### Band gap, ionisation energy and mean nearest-neighbour distance of films that contain phosphorus

What the table holds is the band gap, ionisation energy and mean nearest-neighbour distance of 10 films that contain phosphorus, and every value comes from a PBEsol calculation run in the unnamed code.

| crystal | crystal structure | film | band gap (eV) | ionisation energy (eV) | mean nearest-neighbour distance (Å) |
|---|---|---|---|---|---|
| Na2PS3(110) | C2/m | 16.7 Å | 2.750 | 4.97 | 2.2907 |
| Li3PS4(100) | I-42m | 13.9 Å | 2.089 | 5.72 | 2.1654 |
| AlP(10-10) | wurtzite | 6.7 Å | 1.744 | 5.78 | 2.3041 |
| In2TlP3(11-20) | P3m1 | 4.2 Å | 1.548 | 5.29 | 2.4994 |
| Ga2InP3(10-10) | P6_3mc | 6.8 Å | 1.115 | 5.13 | 2.3538 |
| Al5As2P3(010) | Imm2 | 9.8 Å | 0.883 | 5.63 | 2.3725 |
| Ba2CuP2O8(001) | – | 13 Å, O at the surface | 0.472 | 5.00 | 1.7361 |
| Cs4CdAsP(11-20) | R3m | 9.3 Å | 0.417 | 2.54 | 3.0218 |
| Ga3As2P(11-20) | P3m1 | 5.9 Å | 0.201 | 5.14 | 2.3907 |
| BeSnP2(110) | I-42d | 5.7 Å | 0.160 | 5.32 | 2.2176 |

Nothing in the table has a mean nearest-neighbour distance above that of Cs4CdAsP(11-20), 3.0218 Å, or below that of Ba2CuP2O8(001), 1.7361 Å. As for ionisation energy and mean nearest-neighbour distance, I can't see a clear link between them in these numbers. Now Na2PS3(110) and Ba2CuP2O8(001) are almost equal in ionisation energy, 4.97 eV and 5.00 eV, yet their mean nearest-neighbour distance differs clearly, 2.2907 Å against 1.7361 Å.